**Crystals that contain zinc and their bulk modulus, density, Young's modulus and entropy at 298 K**

Let's start with the table. It has 7 crystals that contain zinc, and the bulk modulus, density, Young's modulus and entropy at 298 K for each come from calculations with PET-OMAD-S in UPET.

```
crystal              bulk modulus (GPa)  density (g/cm³)  Young's modulus (GPa)  entropy at 298 K (J/(K·mol of atoms))
ZnCdTe2 (R3m)                      42.1             5.78                     48                                  43.86
ZnGaInTe4 (I-4)                    35.5             5.81                     49                                  43.76
ZnPt (P4/mmm)                     186.8            15.51                    180                                  37.82
Li4ZnCd3As4 (P-43m)                51.8             5.22                     81                                  33.75
Li2ZnCdAs2 (P-4m2)                 53.5             5.10                     86                                  32.49
Zn4S3O (P-43m)                     88.4             4.53                     91                                  28.05
Li2ZnSnS4 (I-42m)                  43.7             3.27                     49                                  27.48
```

The bulk modulus spans from 35.5 GPa for ZnGaInTe4 up to 186.8 GPa for ZnPt. Now compare bulk modulus with Young's modulus: crystals with a higher bulk modulus mostly have a higher Young's modulus too. Against the trend, ZnCdTe2 has a higher bulk modulus than ZnGaInTe4, 42.1 GPa against 35.5 GPa, and a Young's modulus that is lower, 48 GPa against 49 GPa.